My calculations with PBEsol+U in Quantum ESPRESSO gave the minimum direct gaps of the 7 crystals of space group P4mm shown in the table. The atomic positions and cell shapes come from a relaxation that I had done before with PBEsol. The column with the mean atomic mass only depends on the formula, so it is not a calculated result.

```
crystal     mean atomic mass (u)  minimum direct gap (eV)
ZrTi2Pb3O9                  63.5                     2.54
Ba2TiPbO6                   62.6                     1.45
Ba2TiSnO6                   53.7                     2.93
BaTiO3                      46.6                     2.47
TiSnO3                      42.9                     2.29
Sr2ZrTiO6                   41.0                     2.63
SrTiO3                      36.7                     2.54
```

Of all the crystals in the table, Ba2TiSnO6 has the largest minimum direct gap (2.93 eV) and Ba2TiPbO6 the smallest (1.45 eV). As far as this table shows, the mean atomic mass does not follow the minimum direct gap in any obvious way.